### A look at the effective hole mass and minimum direct gap of crystals of 5 elements

Here are 10 crystals of 5 elements, each with its effective hole mass and minimum direct gap. None of these numbers is measured. They come from LDA calculations that I ran in CP2K. I used crystal structures that had already been relaxed with PBEsol.

```
crystal,hole mass (mₑ),minimum direct gap (eV)
Al2Ga4SbAs4P (C2),0.1,0.5
Zn6Cd2TeSeS6 (Pm),0.3,0.4
Hg6Pb2Te6SeS (R3m),0.5,0.7
Y2Sc2GaInN6 (C2),0.6,1.4
ScAlGa2In2N6 (Cm),1.1,1.5
Sc2GaInB2N6 (C2),1.8,1.8
LaScInBiO6 (Pm),2.0,1.9
MgCdGeSnO6 (R3),2.2,1.9
LaYScBiO6 (Pm),2.2,1.8
LaScAlBiO6 (Pm),2.5,1.9
```

On average, the minimum direct gap is 1.7 eV for the 6 crystals that contain scandium and 0.9 eV for the rest. The effective hole mass and the minimum direct gap largely move in step: the larger the one, the larger the other, as a rule. The tendency does not hold for LaYScBiO6 compared with LaScInBiO6. Although the effective hole mass of LaYScBiO6 is larger (2.2 mₑ against 2.0 mₑ), its minimum direct gap, 1.8 eV, is smaller than the 1.9 eV of LaScInBiO6.